# Calculated band gaps of crystals that contain aluminium

This table presents the band gaps of 6 crystals that contain aluminium. The values were computed with PBE using CP2K 2026.2. The crystal structures used in these calculations had previously been relaxed with rev-vdW-DF2. The mean atomic mass is not a result of the calculations but follows directly from the chemical formula.

| crystal | band gap (eV) | mean atomic mass (u) |
|---|---|---|
| Al3B5Sb8 (Imm2) | 0.00 | 69.3 |
| Al2B2SbN3 (Pmm2) | 0.00 | 29.9 |
| AlBSbP (R3m) | 0.00 | 47.6 |
| AlB3As4 (Pmm2) | 0.68 | 44.9 |
| AlB3P4 (Pmm2) | 0.82 | 22.9 |
| AlB3N4 (Pmm2) | 2.65 | 14.4 |

As a rule, those crystals whose band gap is larger have a mean atomic mass that is lower. Not every crystal fits. AlB3As4 has a larger band gap than Al2B2SbN3 (0.68 eV against 0.00 eV), but a higher mean atomic mass (44.9 u against 29.9 u). In the series AlB3N4 2.65 eV, AlB3P4 0.82 eV, AlB3As4 0.68 eV, where a single element is replaced by the next one down its group, the band gap decreases at every step.